Outward shift of the neighbours and maximum shift of a host atom of point defects in crystals that contain carbon

Listed are 9 point defects in crystals that contain carbon and their outward shift of the neighbours and maximum shift of a host atom. The calculations used SevenNet-0 and were carried out in SevenNet.

```
crystal	crystal structure	defect	mean outward shift of neighbours (Å)	max. shift of a host atom (Å)
Si3GeSnC3	P3m1	Ge-on-Si antisite (site 3 of 3), cell of 32 atoms	0.06	0.1
ScBC	P6_3/mmc	B vacancy, cell of 23 atoms	0.09	0.1
HfTa3WC5	R3m	C vacancy (site 3 of 5), cell of 29 atoms	0.08	0.2
NbWSi2C4	P3m1	W vacancy, cell of 31 atoms	0.10	0.2
HfTaNbC3	Imm2	Hf-on-Ta antisite, cell of 30 atoms	0.03	0.0
SiSnC2	P3m1	Sn vacancy (site 3 of 3), cell of 35 atoms	0.00	0.0
Si4SnC5	R3m	Si-on-C antisite (site 2 of 5), cell of 40 atoms	0.23	0.5
Ti4C3N	Pm-3m	N-on-C antisite, cell of 32 atoms	0.02	0.0
TaNb3C4	Pm-3m	Ta vacancy, cell of 31 atoms	0.05	0.0
```

- Crystals with a larger maximum shift of a host atom tend to have a larger outward shift of the neighbours as well.
- Compare the C vacancy in HfTa3WC5 with the B vacancy in ScBC. With 0.2 Å against 0.1 Å, the C vacancy in HfTa3WC5 has the larger maximum shift of a host atom. Its outward shift of the neighbours, however, is smaller, at 0.08 Å against 0.09 Å.
- At one end of the outward shift of the neighbours column stands the Si-on-C antisite in Si4SnC5 with 0.23 Å. At the other end stands the Sn vacancy in SiSnC2 with 0.00 Å.